**Table of effective electron mass and minimum direct gap for crystals that contain oxygen**

Each row is one of 14 crystals that contain oxygen. The columns hold effective electron mass and minimum direct gap. The values come from mBJ calculations run in VASP 6.6.1. The structures used here come from an earlier relaxation with r2SCAN.

| crystal | structure | electron mass (mₑ) | minimum direct gap (eV) |
|---|---|---|---|
| K3AuO | Pm-3m | 0.516 | 1.78 |
| LaScCdO4 | I4mm | 1.361 | 2.25 |
| NbInO4 | Cmmm | 0.990 | 3.09 |
| Sr2HgB2O6 | R-3m | 0.492 | 3.29 |
| HgPb2B2O6 | R-3m | 0.566 | 3.50 |
| YAl2BiO6 | P-3m1 | 0.581 | 3.84 |
| MgSiAs2O8 | Amm2 | 0.508 | 4.05 |
| Si2GeSnO8 | P-1 | 0.371 | 4.20 |
| HfSi2SnO8 | Imm2 | 0.407 | 4.73 |
| LaYO3 | C2/m | 3.247 | 4.84 |
| BaHfAl2O6 | I-42m | 1.408 | 4.85 |
| InBO3 | R-3c | 0.494 | 5.39 |
| SiCO4 | I4_1md | 0.494 | 6.67 |
| K2CaC2O6 | R-3m | 1.264 | 6.82 |

The effective electron mass ranges from 0.371 mₑ for Si2GeSnO8 to 3.247 mₑ for LaYO3. In this table, effective electron mass and minimum direct gap show no clear relation. Compare Sr2HgB2O6 with InBO3. Their effective electron masses nearly match, at 0.492 mₑ and 0.494 mₑ. Their minimum direct gaps do not, at 3.29 eV and 5.39 eV.